Computed values of lattice parameter a and longitudinal speed of sound for crystals of the Cu3Au type

For 15 crystals of the Cu3Au type, the table gives the lattice parameter a and longitudinal speed of sound as calculated with SevenNet-l3i5 in SevenNet.

| crystal | a (Å) | longitudinal speed of sound (km/s) |
|---|---|---|
| MnZn3 | 3.83 | 4.239 |
| Cu3Pt | 3.72 | 4.482 |
| MnAu3 | 4.07 | 3.163 |
| ScGa3 | 4.12 | 3.926 |
| NbZn3 | 3.95 | 4.867 |
| Co3Pt | 3.65 | 5.172 |
| Fe3Sb | 3.79 | 4.558 |
| GaPt3 | 3.95 | 4.102 |
| ZrPt3 | 4.05 | 4.286 |
| Au3Pt | 4.11 | 3.335 |
| Ag3Pt | 4.10 | 3.769 |
| TaIr3 | 3.93 | 4.848 |
| CuAu3 | 4.05 | 3.198 |
| CoPd3 | 3.87 | 5.090 |
| InPt3 | 4.05 | 3.875 |

On the whole, a higher longitudinal speed of sound goes with a smaller lattice parameter a. ScGa3 and CuAu3 depart from this pattern. The longitudinal speed of sound is higher for ScGa3 (3.926 km/s) than for CuAu3 (3.198 km/s), yet the lattice parameter a of ScGa3, at 4.12 Å, is larger than the 4.05 Å found for CuAu3. No crystal here exceeds Co3Pt in longitudinal speed of sound, and none falls below MnAu3.